Below are density, volume per atom and band gap for 11 crystals of four elements. The values were computed with rVV10, using Quantum ESPRESSO. Mean atomic mass is fixed by the formula and is not a calculated quantity.

| crystal | structure | density (g/cm³) | volume per atom (Å³) | band gap (eV) | mean atomic mass (u) |
|---|---|---|---|---|---|
| Ge2BiSbSe5 | P3m1 | 5.91 | 27.2 | 0.0 | 97 |
| InHgB2C2 | P-3m1 | 7.52 | 13.3 | 0.0 | 60 |
| AlSiPbH | P3m1 | 5.58 | 19.6 | 0.0 | 66 |
| In2Bi2Te3S3 | Pm | 6.27 | 29.8 | 0.3 | 113 |
| SnPb3Te2Se2 | Pm | 7.23 | 33.1 | 0.3 | 144 |
| PH13C16O2 | P-1 | 1.49 | 9.3 | 1.1 | 8 |
| YAl2InN4 | P-42m | 4.71 | 13.8 | 1.1 | 39 |
| Sc2TiPbO6 | R32 | 5.61 | 13.1 | 1.4 | 44 |
| H2C11OF4 | P-1 | 2.01 | 10.4 | 1.7 | 13 |
| BaSrTi2O6 | Fm-3m | 5.43 | 12.8 | 1.8 | 42 |
| ScAl2InN4 | P-42m | 4.32 | 13.0 | 2.1 | 34 |

The table shows a tendency toward a higher mean atomic mass in crystals with a larger volume per atom. YAl2InN4 and Sc2TiPbO6 depart from this. The volume per atom of YAl2InN4 is larger (13.8 Å³ against 13.1 Å³), but its mean atomic mass is lower (39 u against 44 u). The largest volume per atom belongs to SnPb3Te2Se2, at 33.1 Å³. The smallest belongs to PH13C16O2, at 9.3 Å³. Crystals that contain oxygen (4 of them) average 11.4 Å³ in volume per atom. The remaining crystals average 21.4 Å³.